### Calculated gap between filled and empty levels, maximum shift of a host atom and maximum atomic spin moment for point defects in crystals that contain sulfur

Below you'll find the gap between filled and empty levels, maximum shift of a host atom and maximum atomic spin moment of 7 point defects in crystals that contain sulfur. Everything was calculated in GPAW 26.7.0 at the PBEsol level.

```
crystal     crystal structure                                                      defect  gap between filled and empty levels (eV)  max. shift of a host atom (Å)  max. spin moment of an atom (μB)
Rb4MoS4                 P-43m                                 S vacancy, cell of 35 atoms                                       0.3                          0.575                              1.52
Zn2Hg2SeS3               P3m1  Se-on-Hg antisite (next to 3 S and 1 Se), cell of 32 atoms                                       0.1                          0.679                              0.45
FePS3                       –                         Fe vacancy, sheet, cell of 29 atoms                                       0.0                          0.188                              0.44
LiHS                   Pmc2_1                   H vacancy (site 1 of 2), cell of 23 atoms                                       0.0                          0.335                              0.35
TaCu3S4                 P-43m                            H interstitial, cell of 33 atoms                                       0.2                          0.475                              0.31
ZnS                  P4_2/mnm                            H interstitial, cell of 33 atoms                                       0.3                          0.732                              0.20
Al2PbS4                  Cccm                            H interstitial, cell of 29 atoms                                       0.1                          0.337                              0.11
```

Roughly speaking, crystals with a larger maximum shift of a host atom tend to have a larger gap between filled and empty levels too. It doesn't hold for the Se-on-Hg antisite in Zn2Hg2SeS3 compared with the H interstitial in TaCu3S4. Its maximum shift of a host atom is larger (0.679 Å against 0.475 Å), yet its gap between filled and empty levels, at 0.1 eV, is smaller than that of the H interstitial in TaCu3S4, at 0.2 eV.